The table below lists the Debye temperature, shear modulus and mean nearest-neighbour distance of 11 crystals of three elements. All values were calculated with PET-OMat-S+D3(BJ) in UPET 0.3.1.

```
crystal                   elastic Debye temperature (K)  shear modulus (GPa)  mean nearest-neighbour distance (Å)
KMnF3 (cubic perovskite)                         401.68                29.53                                 2.29
Ga2InP3 (P6_3mc)                                 358.17                40.08                                 2.39
AlGa2As3 (Cm)                                    338.59                39.95                                 2.46
InBN2 (P-4m2)                                    636.49               109.07                                 1.78
MnCdTe2 (Cm)                                     142.84                 9.90                                 2.73
TaNb2Sb3 (Cm)                                    309.19                63.64                                 2.77
In5AsP4 (I-4)                                    275.06                29.64                                 2.56
Mg4Te3S (Cm)                                     198.45                11.99                                 2.61
SrCaH4 (P4/mmm)                                  484.86                32.64                                 2.39
MgHgTe2 (R3m)                                    143.91                11.33                                 2.79
Ge3Sn3N8 (R3)                                    412.08                52.70                                 1.90
```

In most cases, a higher shear modulus goes together with a higher Debye temperature. One exception: TaNb2Sb3 has a higher shear modulus than SrCaH4 (63.64 GPa against 32.64 GPa), while the Debye temperature of TaNb2Sb3 is lower (309.19 K against 484.86 K).